## Results for crystals of space group Fm-3m: elastic constant C11, longitudinal speed of sound and volume per atom

Calculated values of elastic constant C11, longitudinal speed of sound and volume per atom for 15 crystals of space group Fm-3m are given below. All runs used PET-OMAD-S in UPET.

```
crystal,C11 (GPa),longitudinal speed of sound (km/s),volume per atom (Å³)
CuW2O6,545,6.79,12.51
K2TaSbO6,380,7.21,12.61
ZnWPb2O6,203,4.60,12.69
Ba2TiNbO6,313,6.88,13.09
Ba2HfTiO6,303,6.40,13.39
Ba2RuH6,75,3.69,13.96
NaPF6,56,3.91,15.22
Rb2NaRhF6,84,4.04,15.28
Ba2YBiO6,245,5.51,15.73
Cs2NaScF6,61,3.87,17.01
Li3Bi,36,3.20,18.38
K2SeBr6,21,2.48,30.78
Rb2SeBr6,19,2.28,31.88
Cs2InAgBr6,45,2.86,32.52
Cs2SeBr6,16,2.01,33.76
```

The table showed a tendency for the elastic constant C11 to be higher in crystals whose longitudinal speed of sound was higher. NaPF6 and Ba2RuH6 were one exception. Although NaPF6 had the higher longitudinal speed of sound (3.91 km/s, against 3.69 km/s for Ba2RuH6), its elastic constant C11 of 56 GPa was lower than the 75 GPa of Ba2RuH6. The series K2SeBr6 21 GPa, Rb2SeBr6 19 GPa, Cs2SeBr6 16 GPa showed the elastic constant C11 falling at each step down the group. CuW2O6 and Ba2TiNbO6 had nearly the same longitudinal speed of sound (6.79 km/s and 6.88 km/s) but clearly different values of elastic constant C11 (545 GPa and 313 GPa). The mean elastic constant C11 was 332 GPa among the 6 crystals that contain oxygen and 46 GPa among the rest.